This section reports maximum gap near the Fermi level and maximum atomic spin moment of 8 cadmium-doped crystals, computed with PBEsol in SIESTA 5.4.2.

\begin{tabular}{lrrrr}
\hline
crystal & crystal structure & defect & max. gap near the Fermi level (eV) & max. spin moment of an atom (μB) \\
\hline
Cu3AgI4 & P-43m & Cd-doped, cell of 32 atoms & 0.975 & 0.41 \\
Li2S & antifluorite & Cd-doped, cell of 48 atoms & 2.740 & 0.31 \\
Al2O3 & Pbcn & Cd-doped, cell of 40 atoms & 4.472 & 0.20 \\
Ga4Se3S & – & Cd-doped, sheet, cell of 32 atoms & 1.590 & 0.18 \\
ScAlGa2N4 & P-42m & Cd-doped, cell of 32 atoms & 2.243 & 0.15 \\
In2O3 & R-3c & Cd-doped, cell of 30 atoms & 0.800 & 0.15 \\
Sc2GaInO6 & R3 & Cd-doped, cell of 40 atoms & 3.092 & 0.12 \\
ScInO3 & P6\_3/mmc & Cd-doped, cell of 30 atoms & 2.271 & 0.11 \\
\hline
\end{tabular}

No clear relation between the maximum atomic spin moment and the maximum gap near the Fermi level is apparent in this table. The maximum atomic spin moment ranges from 0.11 μB for Cd-doped ScInO3 to 0.41 μB for Cd-doped Cu3AgI4. Splitting the table by whether the crystals contain indium gives mean maximum atomic spin moments of 0.13 μB for those 3 crystals and 0.25 μB for the others.